# Data set of films with (11-20) faces with minimum direct gap and mean nearest-neighbour distance

The data set covers 6 films with (11-20) faces. For each of them it gives the minimum direct gap and mean nearest-neighbour distance, calculated with PBEsol using GPAW.

| crystal | crystal structure | film | minimum direct gap (eV) | mean nearest-neighbour distance (Å) |
|---|---|---|---|---|
| TiTl2F6(11-20) | P-3m1 | 8.8 Å | 3.7 | 2.06 |
| ZnS(11-20) | P6_3mc | 7.6 Å | 2.6 | 2.26 |
| ZnSe(11-20) | wurtzite | 11.9 Å | 1.9 | 2.40 |
| Al2SbP(11-20) | P3m1 | 4.1 Å | 1.8 | 2.39 |
| CdTe(11-20) | wurtzite | 9.2 Å | 1.7 | 2.75 |
| GaInSb2(11-20) | P3m1 | 6.7 Å | 0.9 | 2.68 |

Of all entries, CdTe(11-20) has the largest mean nearest-neighbour distance (2.75 Å) and TiTl2F6(11-20) the smallest (2.06 Å). Sorting by minimum direct gap brings out a trend: the mean nearest-neighbour distance is mostly smaller where the minimum direct gap is larger, even if not in every case. One exception is ZnSe(11-20): its minimum direct gap is larger than that of Al2SbP(11-20) (1.9 eV against 1.8 eV), yet its mean nearest-neighbour distance is larger, at 2.40 Å against 2.39 Å.